The table below lists the maximum shift of a host atom, defect formation energy and outward shift of the neighbours of 11 point defects in crystals that contain tin. All values were calculated with LDA in VASP.

```
crystal    crystal structure                                                               defect  max. shift of a host atom (Å)  defect formation energy (eV)  mean outward shift of neighbours (Å)
SiSn                    Imm2                           Sn vacancy (site 3 of 3), cell of 29 atoms                          2.520                          0.95                                 -0.78
SrAg2Sn2              I4/mmm                                         Sn vacancy, cell of 24 atoms                          1.276                          1.36                                 -0.64
SiGeSn2                 P3m1                 Sn vacancy (next to 1 Ge and 3 Si), cell of 31 atoms                          0.481                          2.73                                 -0.42
Hf3SnO8                 P3m1                            O vacancy (site 4 of 4), cell of 35 atoms                          0.446                          3.96                                 -0.34
MgSn2O4                 Imma                            O vacancy (3-fold site), cell of 27 atoms                          0.416                          3.91                                  0.00
Si3SnO8                 Cmmm                           Si vacancy (site 1 of 2), cell of 23 atoms                          0.249                         14.12                                  0.14
Ba2TiSnO6              Fm-3m                                          O vacancy, cell of 29 atoms                          0.244                          4.40                                  0.00
Cd2SnO4               spinel                                         Cd vacancy, cell of 27 atoms                          0.193                          5.37                                  0.14
SnO2                P4_2/mnm  Sn vacancy, +3% biaxial strain in the (001) plane, cell of 23 atoms                          0.133                          6.94                                  0.11
TiSnSeS3                P3m1                                   S-on-Sn antisite, cell of 24 atoms                          0.115                          2.27                                 -0.11
HfPdSn          half-Heusler                                  Pd-on-Sn antisite, cell of 24 atoms                          0.052                          2.36                                  0.05
```

Taken as a group, the 6 crystals that contain oxygen reach a mean outward shift of the neighbours of 0.01 Å. The mean for the rest of the table is -0.38 Å. A higher defect formation energy is, for the most part, accompanied by a larger outward shift of the neighbours. One deviation concerns the O vacancy in Hf3SnO8 and the Pd-on-Sn antisite in HfPdSn. The defect formation energy is higher for the O vacancy in Hf3SnO8, at 3.96 eV against 2.36 eV, but the outward shift of the neighbours of the O vacancy in Hf3SnO8, -0.34 Å, is smaller than that of the Pd-on-Sn antisite in HfPdSn, 0.05 Å.